For 12 crystals of two elements the bulk modulus, mean nearest-neighbour distance, elastic constant C11 and Debye temperature were computed with PBEsol, using GPAW 26.7.0, and the results are listed below.

| crystal | structure | bulk modulus (GPa) | mean nearest-neighbour distance (Å) | C11 (GPa) | elastic Debye temperature (K) |
|---|---|---|---|---|---|
| YNi3 | Cu3Au type | 136.7 | 2.68 | 195.7 | 377.56 |
| LaPt2 | cubic Laves | 163.1 | 2.90 | 235.8 | 268.54 |
| HfAl2 | cubic Laves | 125.1 | 2.77 | 268.0 | 459.95 |
| TiH2 | I4/mmm | 153.5 | 1.90 | 238.2 | 453.99 |
| TaAs | WC type | 187.8 | 2.61 | 262.8 | 388.73 |
| NiSe | zinc blende | 103.6 | 2.27 | 113.6 | 172.26 |
| TaCd3 | Cu3Au type | 119.5 | 2.98 | 171.1 | 277.31 |
| MnSe | rock salt | 59.8 | 2.62 | 142.0 | 311.79 |
| LaB6 | Pm-3m | 181.5 | 1.85 | 490.7 | 805.63 |
| ScAs | rock salt | 93.4 | 2.71 | 216.7 | 416.11 |
| GaBi | zinc blende | 42.7 | 2.74 | 62.1 | 179.83 |
| ScC | rock salt | 164.9 | 2.32 | 335.7 | 654.65 |

At the top end of the elastic constant C11 column sits LaB6 with 490.7 GPa. At the bottom end sits GaBi with 62.1 GPa. Crystals with a higher elastic constant C11 tend to have a higher Debye temperature as well, though this is a tendency rather than a strict rule. The trend does not hold everywhere. LaPt2 has a higher elastic constant C11 than YNi3 (235.8 GPa vs. 195.7 GPa), and still its Debye temperature (268.54 K) is lower than that of YNi3 (377.56 K).